Calculated volume per atom and density of crystals of the Cu3Au type

The following values of volume per atom and density were calculated for 15 crystals of the Cu3Au type with PBE, using the unnamed plane-wave code. The mean atomic mass is not a calculated result but follows from the formula.

| crystal | volume per atom (Å³) | density (g/cm³) | mean atomic mass (u) |
|---|---|---|---|
| CsBi3 | 36.1 | 8.738 | 190 |
| Tl3Ru | 23.3 | 12.752 | 179 |
| BiTe3 | 29.4 | 8.365 | 148 |
| PbI3 | 36.5 | 6.684 | 147 |
| InSb3 | 27.9 | 7.146 | 120 |
| BiAs3 | 22.5 | 8.017 | 108 |
| Ca3Ru | 26.6 | 3.450 | 55 |
| Sc3Fe | 20.4 | 3.890 | 48 |
| ZrP3 | 16.2 | 4.731 | 46 |
| LiCr3 | 11.4 | 5.912 | 41 |
| ZrB3 | 10.1 | 5.088 | 31 |
| Ca3H | 34.3 | 1.468 | 30 |
| BP3 | 12.6 | 3.431 | 26 |
| BeP3 | 13.2 | 3.208 | 25 |
| Si3B | 12.3 | 3.219 | 24 |

As a rule, though with exceptions, the crystals with a higher mean atomic mass also have a larger volume per atom. BiAs3 and Ca3H run against this tendency: BiAs3 has the higher mean atomic mass (108 u against 30 u), yet its volume per atom is smaller (22.5 Å³ against 34.3 Å³).

Volumes calculated with PBE are typically a little larger than measured ones, so the densities are somewhat low.